Each row of the table is one of 8 crystals that contain manganese. The columns give maximum zone-centre phonon frequency without LO shift and longitudinal speed of sound, calculated with SevenNet-l3i5 and the program SevenNet.

| crystal | structure | max. phonon at Γ, no LO shift (cm⁻¹) | longitudinal speed of sound (km/s) |
|---|---|---|---|
| Ca2TiMnO6 | Fm-3m | 801.98 | 8.399 |
| VMnO4 | Cmmm | 667.47 | 8.150 |
| MnCoB2 | P2_1/m | 778.85 | 7.662 |
| MnFe2CoB2 | Cmm2 | 531.19 | 7.060 |
| Mn2FeNi | P2/m | 332.93 | 6.311 |
| Mg3Mn2Cd3O8 | Pmm2 | 499.80 | 6.059 |
| MnCrS2 | P4/mmm | 248.10 | 5.269 |
| V3Mn3Sn2 | Amm2 | 297.06 | 5.035 |

The highest maximum zone-centre phonon frequency without LO shift in the table belongs to Ca2TiMnO6, at 801.98 cm⁻¹. The lowest belongs to MnCrS2, at 248.10 cm⁻¹. Compare any two crystals in the table. In most cases, the one with the higher longitudinal speed of sound also has the higher maximum zone-centre phonon frequency without LO shift. An exception to the trend: VMnO4 has a higher longitudinal speed of sound than MnCoB2 (8.150 km/s against 7.662 km/s), but a lower maximum zone-centre phonon frequency without LO shift (667.47 cm⁻¹ against 778.85 cm⁻¹).